In what follows, 9 sheets that contain selenium are compared by their band gap and mean nearest-neighbour distance, all calculated with r2SCAN in VASP.

\begin{tabular}{lrr}
\hline
crystal & band gap (eV) & mean nearest-neighbour distance (Å) \\
\hline
TaWSeS3 & 0.0 & 2.45 \\
Hf2V2TeSe3S4 & 0.0 & 2.48 \\
VSn2Se5S & 0.0 & 2.51 \\
ZrTiSe2S2 & 0.2 & 2.52 \\
NbWMoSe6 & 0.0 & 2.55 \\
Zr3Se2S4 & 1.3 & 2.60 \\
Sn4Se3S5 & 1.4 & 2.61 \\
In6Te3SeS2 & 1.8 & 2.66 \\
Cd2SeS & 0.6 & 2.70 \\
\hline
\end{tabular}

Broadly, the mean nearest-neighbour distance and the band gap move in the same direction: the larger the one, the larger the other, with some exceptions. An exception appears with Cd2SeS and Sn4Se3S5. Although Cd2SeS has the larger mean nearest-neighbour distance (2.70 Å against 2.61 Å), its band gap of 0.6 eV is smaller than the 1.4 eV of Sn4Se3S5. At the top of the range in mean nearest-neighbour distance stands Cd2SeS with 2.70 Å, while TaWSeS3, with 2.45 Å, sits at the bottom.